Formation energy, Young's modulus and Poisson's ratio of crystals that contain indium from calculation

The table lists 10 crystals that contain indium with their formation energy, Young's modulus and Poisson's ratio, calculated with MACE-MPA-0+D3(BJ) in MACE 0.3.16. The mean atomic mass was obtained from the chemical formula rather than from the calculations.

| crystal | structure | formation energy (eV/atom) | Young's modulus (GPa) | mean atomic mass (u) | Poisson's ratio |
|---|---|---|---|---|---|
| Ga3InS4 | Cm | -0.6801 | 55.5 | 57 | 0.22 |
| Al5Ga3In2N10 | Pm | -0.6597 | 338.9 | 36 | 0.26 |
| GaIn3Bi2As2 | P-4m2 | -0.0344 | 42.2 | 123 | 0.36 |
| Al5InP6 | P31m | -0.5018 | 104.8 | 36 | 0.31 |
| Ga2In2Sb3As | R3m | -0.0975 | 56.4 | 101 | 0.32 |
| In8Se7S | R3m | -0.5160 | 38.1 | 94 | 0.29 |
| Ga5InAs6 | P3m1 | -0.2783 | 79.5 | 76 | 0.31 |
| InCuI2Br2 | P2/m | -0.7390 | 21.3 | 99 | 0.29 |
| Al5Ga2InTe3Se5 | Pm | -0.4891 | 41.0 | 73 | 0.26 |
| LiInO2 | R-3m | -1.9409 | 132.9 | 38 | 0.29 |

Crystals with a higher Young's modulus mostly have a lower mean atomic mass. The tendency does not hold for Ga2In2Sb3As and Al5Ga2InTe3Se5. Although Ga2In2Sb3As has the higher Young's modulus, 56.4 GPa compared with 41.0 GPa, its mean atomic mass of 101 u is higher than the 73 u of Al5Ga2InTe3Se5.